Calculated density and volume per atom for crystals of space group P-3m1 that contain oxygen

In the following table, 9 crystals of space group P-3m1 that contain oxygen are compared by their density and volume per atom. These values come from calculations with CHGNet 0.3.0 in the chgnet package. The mean atomic mass in the table is not a result of the calculations. It follows directly from the formula of each crystal.

```
crystal,density (g/cm³),mean atomic mass (u),volume per atom (Å³)
HfSiO4,3.32,45,22.572
Li2ZnO2,4.11,22,8.996
YScGa2O6,5.08,37,12.079
La2SO2,5.71,68,19.881
FeNi2O3,6.28,37,9.742
CoNi2O3,6.51,37,9.541
HfAl2PbO6,7.22,54,12.311
Gd2SO2,7.23,76,17.391
Gd2SeO2,7.65,85,18.480
```

The density ranges from 3.32 g/cm³ for HfSiO4 up to 7.65 g/cm³ for Gd2SeO2. The density and the mean atomic mass seem to follow each other: in most cases, a crystal with a higher density also has a higher mean atomic mass. An exception is YScGa2O6: its density is higher than that of HfSiO4 (5.08 g/cm³ against 3.32 g/cm³), yet its mean atomic mass is lower (37 u against 45 u). Each atom in HfSiO4 occupies 22.572 Å³, while in YScGa2O6 it occupies 12.079 Å³. Since density is the mean atomic mass over the volume per atom, this extra space makes HfSiO4 less dense than YScGa2O6, even though its atoms are heavier. A further exception is CoNi2O3. Its density is higher than that of La2SO2 (6.51 g/cm³ compared with 5.71 g/cm³), yet its mean atomic mass (37 u) is lower than that of La2SO2 (68 u). La2SO2 is less dense than CoNi2O3 even though its atoms are heavier on average. This follows from the extra room its atoms take up, 19.881 Å³ per atom against 9.541 Å³, since density is mean atomic mass over volume per atom.